For 19 crystals that contain palladium, the density, formation energy and mean nearest-neighbour distance were computed with r2SCAN+rVV10 in VASP 6.6.1. The table shows them. The mean atomic masses are taken from the formulas and were not calculated.

\begin{tabular}{lrrrrr}
\hline
crystal & structure & mean atomic mass (u) & density (g/cm³) & formation energy (eV/atom) & mean nearest-neighbour distance (Å) \\
\hline
Lu2Pd2Pb & P4/mbm & 154.00 & 12.11 & -0.8716 & 2.8511 \\
TaPd2 & Immm & 131.26 & 14.08 & -0.4655 & 2.7721 \\
Cs2PdI6 & I4/mmm & 125.96 & 5.17 & -1.1906 & 2.9905 \\
PdMoTe4 & P2/m & 118.80 & 7.66 & -0.1378 & 2.7029 \\
HfPd4Te5Se5 & P3m1 & 109.14 & 7.72 & -0.4399 & 2.6508 \\
Na2PdI6 & I4/mmm & 101.53 & 4.69 & -0.8787 & 2.9513 \\
FePd3 & Cu3Au type & 93.78 & 10.92 & -0.1565 & 2.7219 \\
TiPd3 & Cu3Au type & 91.78 & 10.39 & -0.6691 & 2.7473 \\
PdPtS2 & I4\_122 & 91.41 & 8.18 & -0.5377 & 2.3183 \\
ScPdSn & half-Heusler & 90.03 & 6.99 & -0.8875 & 2.7524 \\
PdMoSe4 & P2/m & 86.38 & 6.78 & -0.3061 & 2.5253 \\
ZrPd2Si2 & I4/mmm & 72.05 & 7.61 & -0.8307 & 2.4756 \\
PdS2 & Pbca & 56.85 & 4.95 & -0.4195 & 2.1640 \\
PdGeS3 & C2/m & 55.05 & 4.28 & -0.4931 & 2.2525 \\
Al2Pd & antifluorite & 53.46 & 5.21 & -0.6191 & 2.5505 \\
NiPdRuSi6 & P3m1 & 48.30 & 5.52 & -0.2807 & 2.3785 \\
Mg4Pd & Ccce & 40.73 & 3.13 & -0.1422 & 2.6260 \\
PdIClO8 & R3 & 36.07 & 4.24 & -0.0107 & 1.6656 \\
PdH12N6O4 & C2/m & 11.59 & 2.25 & -0.3795 & 1.1194 \\
\hline
\end{tabular}

The density is highest for TaPd2 (14.08 g/cm³) and lowest for PdH12N6O4 (2.25 g/cm³). In most cases, the crystal with the higher mean atomic mass also has the higher density. An exception is Cs2PdI6: its mean atomic mass is higher than that of PdPtS2 (125.96 u against 91.41 u), yet its density is lower (5.17 g/cm³ against 8.18 g/cm³). Although its atoms are heavier, Cs2PdI6 is less dense than PdPtS2, because its volume per atom is larger: 40.49 Å³ against 18.55 Å³. Density is mean atomic mass over volume per atom, so the extra room outweighs the extra mass.